Listed below are 8 films with (001) faces with their mean nearest-neighbour distance, density of states near the Fermi level and net spin moment per atom. All values were calculated with PBE in GPAW.

| crystal | crystal structure | film | mean nearest-neighbour distance (Å) | DOS within 0.2 eV of the Fermi level (states/eV per atom) | net moment per atom (μB) |
|---|---|---|---|---|---|
| MnCu5(001) | P2/m | 6.3 Å | 2.5759 | 0.47 | 0.7 |
| Fe3Co2(001) | – | 7 Å, Co at the surface | 2.4173 | 1.01 | 2.3 |
| Mn2As(001) | P4/nmm | 12.6 Å | 2.4761 | 1.03 | 1.7 |
| Co(001) | fcc | 7.0 Å | 2.4466 | 1.22 | 1.8 |
| Fe(001) | bcc | 4.2 Å | 2.4565 | 1.25 | 2.8 |
| Co2Ir(001) | C2/c | 10.4 Å | 2.5248 | 1.30 | 1.3 |
| Co4Ir(001) | C2/m | 16.1 Å | 2.4745 | 1.37 | 1.5 |
| FeRh2(001) | – | 12 Å, Fe at the surface | 2.6322 | 1.55 | 1.1 |

Where the net spin moment per atom is larger, the mean nearest-neighbour distance is mostly smaller. Against this tendency, Mn2As(001) has a larger net spin moment per atom than Co4Ir(001) (1.7 μB against 1.5 μB) and still a larger mean nearest-neighbour distance (2.4761 Å against 2.4745 Å). The mean nearest-neighbour distance is largest for FeRh2(001) (2.6322 Å) and smallest for Fe3Co2(001) (2.4173 Å).